For 16 crystals of space group I-42d that contain tellurium, elastic constant C13, Debye temperature, lattice parameter c and longitudinal speed of sound were calculated with PBEsol using VASP 6.6.1. The results are given below.

| crystal | C13 (GPa) | elastic Debye temperature (K) | c (Å) | longitudinal speed of sound (km/s) |
|---|---|---|---|---|
| Al2TeC | 77.8 | 435 | 9.9609 | 6.1 |
| Be2TeSe | 46.7 | 381 | 10.7349 | 5.2 |
| CuBTe2 | 60.1 | 315 | 10.6806 | 4.6 |
| Zn2TeSe | 46.5 | 246 | 11.6920 | 4.1 |
| AlCuTe2 | 47.0 | 242 | 11.9541 | 4.1 |
| GaCuTe2 | 44.5 | 233 | 11.9602 | 3.9 |
| Mg2TeSe | 36.9 | 208 | 12.3243 | 4.1 |
| GaAgTe2 | 41.5 | 187 | 12.1387 | 3.5 |
| GaAuTe2 | 46.3 | 181 | 12.2553 | 3.4 |
| Cd2TeSe | 40.9 | 170 | 12.5693 | 3.4 |
| MgCdTe2 | 33.7 | 168 | 12.9545 | 3.4 |
| TlCuTe2 | 38.5 | 165 | 12.5645 | 3.1 |
| AgInTe2 | 38.6 | 162 | 12.7687 | 3.3 |
| LiInTe2 | 22.9 | 153 | 12.5924 | 2.9 |
| Hg2TeS | 44.6 | 148 | 12.3553 | 3.0 |
| Hg2TeSe | 41.3 | 141 | 12.6440 | 2.9 |

- Of all entries, Al2TeC shows the highest elastic constant C13 (77.8 GPa) and LiInTe2 the lowest (22.9 GPa).
- Lattice parameter c and elastic constant C13 tend to move in opposite directions here. Crystals with a larger lattice parameter c mostly show a lower elastic constant C13.
- Hg2TeSe and Mg2TeSe do not follow this tendency. Hg2TeSe has the larger lattice parameter c (12.6440 Å against 12.3243 Å), but its elastic constant C13 is higher (41.3 GPa against 36.9 GPa).
- GaAuTe2 and GaCuTe2 also depart from the tendency. GaAuTe2 has the larger lattice parameter c, 12.2553 Å compared with 11.9602 Å, but its elastic constant C13 of 46.3 GPa is higher than the 44.5 GPa of GaCuTe2.
- The series Zn2TeSe 46.5 GPa, Cd2TeSe 40.9 GPa, Hg2TeSe 41.3 GPa shows no steady trend in elastic constant C13, although only one element changes down its group.